Using CP2K with PBE, we calculated the density of states near the Fermi level, density and minimum optical phonon frequency for 6 crystals of space group P3m1. The table shows what came out.

```
crystal,DOS within 0.2 eV of the Fermi level (states/eV per atom),density (g/cm³),min. optical phonon at Γ (cm⁻¹)
InBP2,0.1,4.2,80
Si2Ge3Sn,0.0,4.4,52
GaInSbP,0.2,4.9,64
GaIn2Sb2N,0.2,5.6,44
TiTaC,1.0,9.9,166
WMoSiC,0.4,10.5,164
```

The density and the density of states near the Fermi level mostly rise together here. The tendency does not hold everywhere. Compare Si2Ge3Sn and InBP2: the density is 4.4 g/cm³ for Si2Ge3Sn and 4.2 g/cm³ for InBP2, while the density of states near the Fermi level is 0.0 states/eV per atom for Si2Ge3Sn and 0.1 states/eV per atom for InBP2, so the density of states near the Fermi level of Si2Ge3Sn is lower. The density spans from 4.2 g/cm³ for InBP2 to 10.5 g/cm³ for WMoSiC.